The calculations covered 11 films with (100) faces. They were done in Quantum ESPRESSO with PBE. The table records the net spin moment per atom, density of states near the Fermi level and surface energy for each.

| crystal | crystal structure | film | net moment per atom (μB) | DOS within 0.2 eV of the Fermi level (states/eV per atom) | surface energy (J/m²) |
|---|---|---|---|---|---|
| LaMnFeGe2(100) | I-4m2 | 4.1 Å | 1.01 | 0.899 | 1.3 |
| NbVO4(100) | P-42_1m | 9.4 Å | 0.33 | 0.411 | 0.8 |
| FeNiPt(100) | Imm2 | 5.4 Å | 1.43 | 1.123 | 2.1 |
| IrSnO4(100) | Cmmm | 13.3 Å | 0.09 | 0.467 | 1.4 |
| Fe2CoNi(100) | I-4m2 | 3.5 Å | 2.13 | 1.015 | 2.2 |
| CoCu(100) | C2/m | 8.2 Å | 0.87 | 0.890 | 1.5 |
| Sr2HfRuO6(100) | I4/m | 11.4 Å | 0.20 | 0.210 | 1.1 |
| FeNi2(100) | I4/mmm | 6.3 Å | 1.43 | 0.999 | 2.3 |
| LiFeAs(100) | P4/nmm | 3.8 Å | 0.77 | 0.595 | 1.0 |
| FeNi3(100) | I4/mmm | 7.1 Å | 1.25 | 1.151 | 2.3 |
| TiWO4(100) | Imm2 | 6.0 Å | 0.11 | 0.374 | 0.4 |

Fe2CoNi(100) had the largest net spin moment per atom in the table, 2.13 μB. IrSnO4(100) had the smallest, 0.09 μB. A higher density of states near the Fermi level generally went with a larger net spin moment per atom. This was a tendency, not a strict rule. Compare IrSnO4(100) with Sr2HfRuO6(100). The density of states near the Fermi level of IrSnO4(100) was 0.467 states/eV per atom, that of Sr2HfRuO6(100) was 0.210 states/eV per atom. The net spin moment per atom came to 0.09 μB and 0.20 μB. So the net spin moment per atom of IrSnO4(100) was smaller, against the tendency. The mean net spin moment per atom was 0.18 μB for the 4 crystals that contain oxygen. It was 1.27 μB for all other crystals.